### Surface energy, band gap, electron affinity and ionisation energy of films with (001) faces

Calculated surface energy, band gap, electron affinity and ionisation energy of 13 films with (001) faces are given below. Method: r2SCAN. Program: VASP.

| crystal | crystal structure | film | surface energy (J/m²) | band gap (eV) | electron affinity (eV) | ionisation energy (eV) |
|---|---|---|---|---|---|---|
| BiS2(001) | C2/m | 22.0 Å | 0.160 | 1.47 | 3.7 | 5.20 |
| PbTe(001) | rock salt | 16.1 Å | 0.222 | 1.17 | 3.6 | 4.76 |
| NaIO4(001) | I4_1/a | 8.5 Å | 0.253 | 2.95 | 5.8 | 8.70 |
| MoPbO4(001) | I4_1/a | 9.0 Å | 0.358 | 2.85 | 4.4 | 7.21 |
| Cu2S(001) | P4_32_12 | 5.2 Å | 0.534 | 1.36 | 3.3 | 4.64 |
| SrH2(001) | Pnma | 10.8 Å | 0.607 | 3.52 | 1.1 | 4.58 |
| AlAs(001) | Pa-3 | 13.9 Å | 0.648 | 1.51 | 4.1 | 5.62 |
| HfTiO4(001) | C2/m | 13.1 Å | 0.681 | 3.61 | 3.4 | 7.00 |
| Sb2O3(001) | Pccn | 5.4 Å | 0.720 | 0.82 | 5.3 | 6.08 |
| TiO2(001) | Pnma | 13.5 Å | 0.862 | 3.01 | 3.9 | 6.89 |
| Th2CeO6(001) | Immm | 17.5 Å | 1.382 | 1.92 | 2.7 | 4.62 |
| ZrTiO4(001) | C2/m | 7.2 Å | 1.472 | 3.32 | 3.1 | 6.44 |
| GeO2(001) | P4_12_12 | 9.0 Å | 1.694 | 2.72 | 5.6 | 8.34 |

Ionisation energy and electron affinity tend to rise together: where ionisation energy is higher, electron affinity is mostly larger. Compare HfTiO4(001) and AlAs(001): ionisation energy 7.00 eV against 5.62 eV, electron affinity 3.4 eV against 4.1 eV. Here the higher ionisation energy comes with an electron affinity that is smaller.

Likewise, ZrTiO4(001) has a higher ionisation energy than BiS2(001) (6.44 eV against 5.20 eV) and still a smaller electron affinity (3.1 eV against 3.7 eV). Crystals that contain oxygen (8 of them) average 4.3 eV in electron affinity. The remaining crystals average 3.2 eV.